**Values of band gap and volume per atom calculated for crystals of space group Pnma**

Calculations with LDA, carried out in CP2K, provided the band gap and volume per atom of the 8 crystals of space group Pnma given in the table. Unlike the other columns, the mean atomic mass is not obtained from the calculations but from the formula of each crystal.

| crystal | mean atomic mass (u) | band gap (eV) | volume per atom (Å³) |
|---|---|---|---|
| K2Te3 | 92.2 | 0.534 | 35.08 |
| BiSCl | 92.2 | 1.567 | 24.34 |
| MoAsI | 99.3 | 0.000 | 21.96 |
| GeS | 52.3 | 0.759 | 19.11 |
| TiSe | 63.4 | 0.000 | 16.49 |
| NiSn | 88.7 | 0.000 | 15.78 |
| NiGe | 65.7 | 0.000 | 12.67 |
| NiSi | 43.4 | 0.000 | 11.46 |

The volumes per atom and mean atomic masses in the table are broadly correlated: crystals with a larger volume per atom mostly show a higher mean atomic mass. An exception to this trend is GeS: its volume per atom is larger than that of NiSn (19.11 Å³ vs 15.78 Å³), yet its mean atomic mass is lower (52.3 u vs 88.7 u). Averaged over the 3 crystals that contain nickel, the volume per atom is 13.30 Å³. For the other crystals, the average is 23.40 Å³. A monotonic increase of the volume per atom is found down the group in the series NiSi 11.46 Å³, NiGe 12.67 Å³, NiSn 15.78 Å³.

Calculations with LDA typically underestimate band gaps compared with measurement.